## Calculated densities of states near the Fermi level of crystals with the cubic Laves structure

The table lists the densities of states near the Fermi level of 17 crystals with the cubic Laves structure, calculated with PBEsol in FLEUR. The geometries come from an earlier relaxation with another method, r2SCAN. The mean atomic mass is not a calculated result. It follows from the formula.

```
crystal  DOS within 0.2 eV of the Fermi level (states/eV per atom)  mean atomic mass (u)
CaGa2                                                        0.468                    60
CaIn2                                                        0.510                    90
SrAl2                                                        0.512                    47
HfMo2                                                        0.528                   123
ZrMo2                                                        0.558                    94
BaAl2                                                        0.584                    64
LuAl2                                                        0.618                    76
HfNi2                                                        0.644                    99
LuNi2                                                        0.653                    97
ZrCr2                                                        0.667                    65
CaPt2                                                        0.709                   143
ScNi2                                                        0.747                    54
CaIr2                                                        0.974                   142
ZrMn2                                                        1.137                    67
TaV2                                                         1.548                    94
ZrNb2                                                        1.886                    92
TiV2                                                         2.746                    50
```

At 2.746 states/eV per atom, the density of states near the Fermi level of TiV2 is the highest. At 0.468 states/eV per atom, that of CaGa2 is the lowest. Sorting by mean atomic mass does not sort the crystals by density of states near the Fermi level in any clear way.